### The formation energy and elastic constant C11 of crystals that contain oxygen from calculation

The 10 crystals that contain oxygen in the table were treated with PBE in Quantum ESPRESSO, and their formation energy and elastic constant C11 are given as calculated.

\begin{tabular}{lrr}
\hline
crystal & formation energy (eV/atom) & C11 (GPa) \\
\hline
HfGeO4 (P-42\_1m) & -2.477 & 262 \\
TiGeO3 (cubic perovskite) & -1.987 & 307 \\
MgMnO2 (P3m1) & -1.952 & 159 \\
Ba2TaAlO6 (P4/mmm) & -2.933 & 308 \\
SrNbO3 (cubic perovskite) & -2.836 & 346 \\
NaNbO3 (R3c) & -2.499 & 194 \\
MgO (zinc blende) & -2.592 & 142 \\
ZrHfO4 (P-4m2) & -3.434 & 347 \\
HfAl2CdO6 (P-3m1) & -2.568 & 232 \\
ScTaO4 (I-4m2) & -3.186 & 367 \\
\hline
\end{tabular}

The elastic constant C11 ranges from 142 GPa for MgO to 367 GPa for ScTaO4. The elastic constant C11 broadly decreases as the formation energy increases across the table.

TiGeO3 is an exception: its formation energy is higher than that of MgO (−1.987 eV/atom against −2.592 eV/atom), yet its elastic constant C11 is higher (307 GPa against 142 GPa). TiGeO3 and MgMnO2 are almost alike in formation energy, at −1.987 eV/atom and −1.952 eV/atom, while their values of elastic constant C11, 307 GPa and 159 GPa, are well apart.